### Table: density of states near the Fermi level and degree of spin polarisation near the Fermi level for crystals of space group P4/mmm

All values below come from PBEsol calculations in SIESTA 5.4.2 and give the density of states near the Fermi level and degree of spin polarisation near the Fermi level of 17 crystals of space group P4/mmm.

| crystal | DOS within 0.2 eV of the Fermi level (states/eV per atom) | degree of spin polarisation (%) |
|---|---|---|
| ZnCr2Ni | 1.215 | 24 |
| Ti2CoMo | 0.984 | 4 |
| Mn5Co4Pd | 0.746 | 70 |
| Mn4Co3Pt | 0.739 | 80 |
| Fe3Co4Pt | 0.738 | 56 |
| Fe5Ni3Pt2 | 0.704 | 50 |
| NaLaRu2O6 | 0.692 | 8 |
| SrCaRu2O6 | 0.638 | 12 |
| MgCrO2 | 0.586 | 35 |
| Ba2MnFeO6 | 0.323 | 58 |
| Sr2TiCrO6 | 0.298 | 97 |
| Ca2NbFeO6 | 0.293 | 50 |
| Sr2NbFeO6 | 0.273 | 40 |
| Ca2VFeO6 | 0.261 | 44 |
| Ba2NbFeO6 | 0.243 | 42 |
| Ba2TaFeO6 | 0.236 | 49 |
| Sr2VMnO6 | 0.197 | 24 |

In this set, densities of states near the Fermi level do not follow degrees of spin polarisation near the Fermi level in any clear way. Down one group, the degree of spin polarisation near the Fermi level shows no steady trend: Ca2NbFeO6 50 %, Sr2NbFeO6 40 %, Ba2NbFeO6 42 %.